Density, transverse speed of sound and mean nearest-neighbour distance across crystals of space group R-3m

The density, transverse speed of sound and mean nearest-neighbour distance in this table came from PBE calculations run in the unnamed code, one for each of the 7 crystals of space group R-3m.

| crystal | density (g/cm³) | transverse speed of sound (km/s) | mean nearest-neighbour distance (Å) |
|---|---|---|---|
| ScZn2Ga3O8 | 5.464 | 3.6 | 2.01 |
| CdPbS2 | 6.704 | 1.9 | 2.83 |
| GaAlN2 | 5.704 | 5.4 | 2.07 |
| CdPbTe2 | 7.473 | 1.5 | 3.13 |
| La4ZrHf3O14 | 7.337 | 3.4 | 2.17 |
| Cr7W6 | 13.630 | 2.7 | 2.53 |
| In4SiGe3O14 | 6.575 | 3.5 | 1.94 |

When we lined up transverse speed of sound against mean nearest-neighbour distance, the crystals with a higher transverse speed of sound mostly had a smaller mean nearest-neighbour distance, though not in every case. An exception we marked was GaAlN2. Its transverse speed of sound of 5.4 km/s was higher than the 3.5 km/s of In4SiGe3O14, but its mean nearest-neighbour distance of 2.07 Å came out larger than the 1.94 Å of In4SiGe3O14. For transverse speed of sound, the range ran from 1.5 km/s for CdPbTe2 up to 5.4 km/s for GaAlN2. PBE usually gives volumes slightly larger than measured, and so densities slightly too low. These calculations could not show whether every one of these crystals can actually be made. Some exist only on paper.